**Crystals that contain hydrogen: band gap, volume per atom and density**

For 18 crystals that contain hydrogen, the table gives the band gap, volume per atom and density as calculated with rev-vdW-DF2 using VASP. Mean atomic masses come from the chemical formulas, not from the calculations. Calculations of this kind do not show whether all of these crystals can be made, and some exist only on paper.

```
crystal,band gap (eV),volume per atom (Å³),mean atomic mass (u),density (g/cm³)
LiH (rock salt),3.11,8.0,4.0,0.825
NiH12N6O4 (C2/m),0.92,8.1,9.5,1.956
CuPH4 (Cmmm),0.00,8.2,16.4,3.328
GeH4 (Cmcm),0.00,8.9,15.3,2.877
ScHO2 (Pnma),4.61,9.9,19.5,3.273
H2SeO4 (P2_12_12_1),3.21,11.3,20.7,3.047
CuH4Cl2O2 (Pmna),0.57,12.2,18.9,2.587
MgAl2H8 (P-3m1),4.46,12.5,7.8,1.046
GeH4 (P2_12_12_1),5.61,13.5,15.3,1.890
AlGaAu6H12 (R-3m),0.00,14.0,64.5,7.660
NaBiHN (R3m),1.44,15.8,61.7,6.507
MnH4S2Cl2 (C2/m),1.30,16.4,21.6,2.182
Sn2H2O (C2/m),0.36,16.9,51.1,5.015
PbHClO (C2/m),2.85,17.6,64.9,6.138
TeH3CCl3 (P2_1/c),2.87,18.5,31.1,2.790
InPbH2N (P-6m2),0.00,18.8,67.6,5.987
Sn2H2S (C2/m),0.42,18.9,54.3,4.776
HCl (I4mm),5.08,19.3,18.2,1.567
```

The volume per atom and the mean atomic mass mostly rise together across the table. HCl runs against this: its volume per atom is larger than that of AlGaAu6H12 (19.3 Å³ against 14.0 Å³), yet its mean atomic mass is lower (18.2 u against 64.5 u). The 5 crystals that contain chlorine have a mean volume per atom of 16.8 Å³. The others average 12.7 Å³. Of the crystals listed, HCl has the largest volume per atom, at 19.3 Å³, and LiH the smallest, at 8.0 Å³. With almost equal volume per atom, 18.5 Å³ for TeH3CCl3 and 18.8 Å³ for InPbH2N, the two differ clearly in mean atomic mass: 31.1 u against 67.6 u.